### Point defects in crystals that contain oxygen, calculated gap between filled and empty levels and outward shift of the neighbours

The table lists the gap between filled and empty levels and outward shift of the neighbours of 7 point defects in crystals that contain oxygen, calculated with r2SCAN in the unnamed plane-wave code.

| crystal | crystal structure | defect | gap between filled and empty levels (eV) | mean outward shift of neighbours (Å) |
|---|---|---|---|---|
| MnNiHO3 | Cmc2_1 | Ni vacancy, cell of 23 atoms | 0.00 | 0.10 |
| ScAlO3 | R3c | Sc vacancy, cell of 39 atoms | 0.22 | 0.16 |
| Lu4NbAlO10 | Cc | O vacancy (site 4 of 10), cell of 31 atoms | 1.04 | -0.14 |
| Na2O | antifluorite | O vacancy, cell of 47 atoms | 1.38 | 0.13 |
| LaBi2ClO4 | P4/mmm | La-on-Bi antisite, cell of 32 atoms | 2.23 | 0.06 |
| AlGa2InO6 | Cm | In-on-Ga antisite (site 2 of 2), cell of 30 atoms | 2.58 | 0.21 |
| Li3AsO4 | Pmn2_1 | O vacancy (site 3 of 3), cell of 31 atoms | 4.16 | -0.23 |

In this table, gap between filled and empty levels and outward shift of the neighbours show no clear relation. Of all entries, the O vacancy in Li3AsO4 has the largest gap between filled and empty levels, at 4.16 eV, and the Ni vacancy in MnNiHO3 the smallest, at 0.00 eV.